The table lists the lattice parameter a, formation energy and density of 7 crystals with the Heusler structure. All values were calculated with r2SCAN in GPAW.

| crystal | a (Å) | formation energy (eV/atom) | density (g/cm³) |
|---|---|---|---|
| KLi2Sb | 7.1939 | -0.6265 | 3.118 |
| LuInAu2 | 6.8669 | -0.7479 | 14.025 |
| YInCu2 | 6.5960 | -0.3886 | 7.657 |
| TiPd2Sn | 6.4256 | -0.6135 | 9.499 |
| LiGa2Rh | 6.0167 | -0.5895 | 7.602 |
| TiAlCu2 | 5.9899 | -0.3413 | 6.241 |
| TiNi2Au | 5.9835 | -0.2793 | 11.231 |

- Of all crystals listed, LuInAu2 has the highest density (14.025 g/cm³). KLi2Sb has the lowest density (3.118 g/cm³).
- Lattice parameter a and density show no clear relation in this table.
- TiAlCu2 and TiNi2Au have nearly the same lattice parameter a, at 5.9899 Å and 5.9835 Å. Their densities differ clearly, at 6.241 g/cm³ and 11.231 g/cm³.